Crystals that contain cobalt: calculated elastic constant C44, elastic constant C11, volume per atom and Poisson's ratio

Below are elastic constant C44, elastic constant C11, volume per atom and Poisson's ratio for 9 crystals that contain cobalt. All numbers come from MACE-MPA-0 calculations run in MACE 0.3.16.

```
crystal            C44 (GPa)  C11 (GPa)  volume per atom (Å³)  Poisson's ratio
CoAg3 (R-3m)            23.2        170                 16.39           0.3547
Sc2InCo (P4/mmm)        51.6        145                 18.91           0.3080
CoCu2 (CdI2 type)       54.9        271                 11.56           0.3071
Mn2CoNiSb2 (R3m)        58.8        195                 17.04           0.2620
Nb2CoIr (P4/mmm)        67.2        341                 15.33           0.3620
Co2Cu (CdI2 type)       72.5        324                 11.30           0.2875
TiAlCoPt (P4mm)         82.8        200                 13.88           0.3882
CoCuW6 (Pm-3)           85.1        443                 14.87           0.3091
Fe2Co2N (P4/mmm)        91.8        312                 10.51           0.3024
```

- In general, the elastic constant C44 falls as the volume per atom rises, with a few departures.
- Not every pair fits. Nb2CoIr has 15.33 Å³ for the volume per atom and CoCu2 has 11.56 Å³, but the elastic constant C44 of Nb2CoIr (67.2 GPa) is higher than that of CoCu2 (54.9 GPa).
- Here too the tendency breaks down. With 14.87 Å³, CoCuW6 has a larger volume per atom than Co2Cu (11.30 Å³). Its elastic constant C44 of 85.1 GPa is nonetheless higher than the 72.5 GPa found for Co2Cu.
- Between Fe2Co2N (10.51 Å³) and Sc2InCo (18.91 Å³) lies the whole spread of volume per atom in this table.